In this example, 13 crystals that contain aluminium are compared. Their density, minimum direct gap and volume per atom were calculated with PBE+D3, using SIESTA. Unlike the other values, the mean atomic mass is not a calculated result. It is taken from the formula.

```
crystal            density (g/cm³)  minimum direct gap (eV)  volume per atom (Å³)  mean atomic mass (u)
AlGa4Sb5 (I-4)               5.098                     0.18                  29.8                  91.5
AlGaSbAs (P3m1)              4.581                     0.28                  26.6                  73.3
AlGa5As6 (Cm)                4.817                     0.45                  23.7                  68.8
Ga3AlAs4 (P3m1)              4.688                     0.51                  23.7                  67.0
Al2SbAs (P3m1)               3.895                     0.58                  26.7                  62.7
AlInAs2 (P-4m2)              4.625                     0.66                  26.2                  72.9
Al4SbAsP2 (Cm)               3.228                     0.93                  23.6                  45.8
Al5SbAs4 (Cm)                3.754                     1.37                  24.6                  55.6
Al3InAs2P2 (R3m)             3.603                     1.68                  23.5                  50.9
AlGa4P5 (I-4)                3.678                     2.08                  20.8                  46.1
AlInO3 (P6_3/mmc)            5.603                     2.40                  11.3                  38.0
AlCuO2 (P6_3/mmc)            5.056                     2.60                  10.1                  30.6
Lu2AlGaO6 (R3)               8.259                     4.20                  10.9                  54.3
```

The smallest minimum direct gap in this set, 0.18 eV, belongs to AlGa4Sb5, and the largest minimum direct gap, 4.20 eV, belongs to Lu2AlGaO6. A larger minimum direct gap mostly goes with a smaller volume per atom in this table, but not in every case. Not all crystals follow the trend, as AlInAs2 and AlGa5As6 show. The minimum direct gap is larger for AlInAs2 (0.66 eV versus 0.45 eV), but the volume per atom of AlInAs2, 26.2 Å³, is larger than that of AlGa5As6, 23.7 Å³. When the mean minimum direct gap is taken separately, 3.07 eV is obtained for the 3 crystals that contain oxygen and 0.87 eV for the others.